This table covers 15 point defects in crystals that contain oxygen. Listed are gap between filled and empty levels and maximum atomic spin moment, calculated at the PBE0 level with the unnamed plane-wave code. The calculations used structures previously relaxed with PBE.

| crystal | crystal structure | defect | gap between filled and empty levels (eV) | max. spin moment of an atom (μB) |
|---|---|---|---|---|
| PbTiO3 | I4/m | In-doped, cell of 40 atoms | 2.179 | 0.11 |
| ScPO4 | I-4 | Pb-doped, cell of 24 atoms | 2.116 | 0.13 |
| ZnO | zinc blende | Zn vacancy, cell of 31 atoms | 0.000 | 0.34 |
| Zr3HfO8 | Pmm2 | Ta-doped, cell of 24 atoms | 1.859 | 0.38 |
| TiO2 | P3_121 | P-doped, cell of 27 atoms | 2.616 | 0.41 |
| NaLiNbSbO6 | R3 | Mo-doped, cell of 40 atoms | 2.332 | 0.44 |
| La2Ti2O7 | Cmc2_1 | F interstitial, cell of 45 atoms | 3.162 | 0.56 |
| YTaO4 | P2/c | 3.12% N | 3.331 | 0.60 |
| Al3InO6 | R3 | In vacancy, cell of 39 atoms | 1.607 | 0.64 |
| ZrHfTi2O8 | Pmm2 | N-doped, cell of 24 atoms | 2.878 | 0.64 |
| TiVP4O14 | P1 | O interstitial, cell of 41 atoms | 3.659 | 0.81 |
| YScSi2O7 | C2 | Fe-doped, cell of 33 atoms | 3.045 | 3.06 |
| MnO2 | P4_2nm | P-doped, cell of 36 atoms | 1.581 | 3.16 |
| BaTi2PbO6 | Imm2 | 25% Fe | 1.656 | 3.26 |
| Li2Mn3CdO8 | R-3m | Mn interstitial, cell of 29 atoms | 2.130 | 4.20 |

Maximum atomic spin moment is largest for the Mn interstitial in Li2Mn3CdO8 (4.20 μB) and smallest for In-doped PbTiO3 (0.11 μB). The data show no consistent pattern between maximum atomic spin moment and gap between filled and empty levels.